## Point defects in crystals that contain tin: maximum atomic spin moment and maximum gap near the Fermi level

The table lists the maximum atomic spin moment and maximum gap near the Fermi level of 11 point defects in crystals that contain tin, calculated with HSEsol in VASP 6.6.1. The geometries come from an earlier relaxation with another method, r2SCAN.

| crystal | crystal structure | defect | max. spin moment of an atom (μB) | max. gap near the Fermi level (eV) |
|---|---|---|---|---|
| Zn2Sn3O8 | P6_3mc | P-doped, cell of 26 atoms | 0.307 | 0.456 |
| SnS2 | – | Sb-doped, sheet, cell of 36 atoms | 0.234 | 0.917 |
| Ti2SnPbO6 | P4mm | 8.33% F | 0.833 | 1.191 |
| HfSn3O8 | Pmmm | Sn vacancy (site 3 of 3), cell of 23 atoms | 0.544 | 1.700 |
| Si3Sn3N8 | Pm | B-doped, cell of 28 atoms | 0.423 | 1.916 |
| Si5SnN8 | Pm | 4.17% O | 0.280 | 2.050 |
| Si3Ge2SnN8 | C2 | Ga-doped, cell of 28 atoms | 0.502 | 2.187 |
| Si2SnN4 | P2_1/m | B-doped, cell of 28 atoms | 0.319 | 2.600 |
| GeSn3O8 | Cmmm | V-doped, cell of 24 atoms | 1.003 | 3.037 |
| Sr2ZrSnO6 | I4/m | 16.7% N | 0.596 | 3.421 |
| Hf3SnO8 | Immm | Al-doped, cell of 24 atoms | 0.253 | 3.532 |

At 3.532 eV, the maximum gap near the Fermi level of Al-doped Hf3SnO8 is the largest. At 0.456 eV, that of P-doped Zn2Sn3O8 is the smallest. Here the maximum atomic spin moment does not follow the maximum gap near the Fermi level in any clear pattern.